# Crystals that contain aluminium: calculated volume per atom and density

For 13 crystals that contain aluminium I computed volume per atom and density at the PET-MAD-S 1.6 level in UPET 0.3.1. The table gives the values.

```
crystal,structure,volume per atom (Å³),density (g/cm³)
Al2GaN3,Immm,8.615,5.32
Al3GaAs3P,R3m,22.277,3.79
Al5InN6,P31m,11.159,4.14
Al2CoRu,Heusler,12.333,7.20
Al5Ga2InSb2As6,Pm,25.060,4.48
AlCu2Ag2,R3m,14.728,8.34
AlGa3As2P2,Cmm2,21.560,4.31
Al2InAs3,P3m1,24.675,4.41
Sc2AlBN4,Cm,11.224,3.40
Al5GaIn2N8,P3m1,11.767,4.82
AlAgSe2,P6_3/mmc,23.222,5.23
Al5P3N2,R3m,16.066,2.64
Al5Ni3,P4/mmm,12.753,5.06
```

Within this set, the density does not follow the volume per atom in any recognizable manner. For every crystal the density follows from two numbers: the mean atomic mass in u and the volume per atom in Å³. Their quotient, multiplied by 1.6605, is the density in g/cm³. I find the largest volume per atom for Al5Ga2InSb2As6 (25.060 Å³) and the smallest for Al2GaN3 (8.615 Å³). For the 4 crystals that contain arsenic, the volume per atom averages 23.393 Å³. For all other crystals in the table it averages 13.541 Å³.